**Formation energy, density and volume per atom of crystals that contain niobium**

The table below lists the formation energy, density and volume per atom of 11 crystals that contain niobium, calculated with r2SCAN in GPAW 26.7.0. Unlike the other columns, the mean atomic mass is derived from the formula alone and not from the calculations.

| crystal | mean atomic mass (u) | formation energy (eV/atom) | density (g/cm³) | volume per atom (Å³) |
|---|---|---|---|---|
| NbS (P6_3/mmc) | 62 | -0.6332 | 5.525 | 18.78 |
| TiNbRu2 (P4/mmm) | 86 | -0.5475 | 9.433 | 15.09 |
| Nb2Mo2Si7Ge (P4mm) | 54 | -0.4013 | 6.299 | 14.21 |
| TaNbW2 (Pmmm) | 160 | -0.0484 | 15.825 | 16.83 |
| Ti3NbSi2Ge2 (Pmmm) | 55 | -0.4419 | 5.840 | 15.57 |
| YNb6Sn6 (P6/mmm) | 105 | -0.3665 | 8.142 | 21.31 |
| ZrHfTiNbSi4 (Pm) | 65 | -0.8087 | 6.706 | 16.18 |
| Hf4TiTaNb2Si8 (Cmmm) | 85 | -0.3898 | 8.541 | 16.44 |
| Ta5Nb (R-3m) | 166 | 0.1053 | 14.841 | 18.60 |
| TaNbP2 (Cm) | 84 | -1.0705 | 8.773 | 15.89 |
| ZrNb5N6 (R32) | 53 | -1.4117 | 8.183 | 10.82 |

The largest volume per atom in the table belongs to YNb6Sn6 (21.31 Å³), whereas the smallest volume per atom is found for ZrNb5N6 (10.82 Å³). Ordering the crystals by mean atomic mass shows that the volume per atom mostly follows. Those with a higher mean atomic mass usually have a larger volume per atom. Against this tendency, TiNbRu2 has a higher mean atomic mass than NbS (86 u and 62 u) but a smaller volume per atom (15.09 Å³ and 18.78 Å³).